Comparing ionisation energy, surface energy, minimum direct gap and electron affinity across films with (010) faces that contain arsenic

In this section we compare 15 films with (010) faces that contain arsenic. With LDA in VASP 6.6.1, we calculate their ionisation energy, surface energy, minimum direct gap and electron affinity, which the table lists.

```
crystal	crystal structure	film	ionisation energy (eV)	surface energy (J/m²)	minimum direct gap (eV)	electron affinity (eV)
CeRhAs(010)	Pnma	4.3 Å	4.156	1.4	0.217	3.952
Al3GaSbAs3(010)	Cm	8.1 Å	5.304	0.8	1.225	4.436
Al2Ga2InAs5(010)	Imm2	8.1 Å	5.238	0.8	1.133	4.346
GaAl3As4(010)	Cm	8.0 Å	5.639	0.8	1.635	4.090
Ga2InAs3(010)	Imm2	18.3 Å	5.035	0.8	0.566	4.469
GaAlAs2(010)	Cm	9.9 Å	5.475	0.8	1.549	4.165
AlIn2As2P(010)	Cm	8.2 Å	5.383	0.8	1.310	4.230
Ga3AlAs4(010)	Cm	9.9 Å	5.384	0.7	1.382	4.156
AlGa2In2As5(010)	Cm	8.2 Å	5.208	0.7	1.137	4.256
Al3Sb2As(010)	Imm2	19.0 Å	5.088	0.7	0.955	4.558
AlGa4As5(010)	Cm	4.0 Å	5.481	0.7	1.670	3.963
AlIn3As4(010)	Cm	8.4 Å	5.222	0.7	1.063	4.175
Al4InSbAs4(010)	Imm2	4.1 Å	5.346	0.7	1.436	3.963
AlIn2SbAs2(010)	Imm2	8.6 Å	4.871	0.7	0.700	4.229
GaB2AsN2(010)	Cm	7.5 Å	5.328	0.6	1.312	4.298
```

As a rule, the table shows a larger minimum direct gap for crystals whose ionisation energy is higher. Al2Ga2InAs5(010) does not follow this trend. Its ionisation energy is higher than that of AlGa2In2As5(010) (5.238 eV against 5.208 eV), but its minimum direct gap is smaller (1.133 eV against 1.137 eV). Averaged over the 12 crystals that contain aluminium, the ionisation energy is 5.303 eV. For the remaining crystals, the mean is 4.840 eV.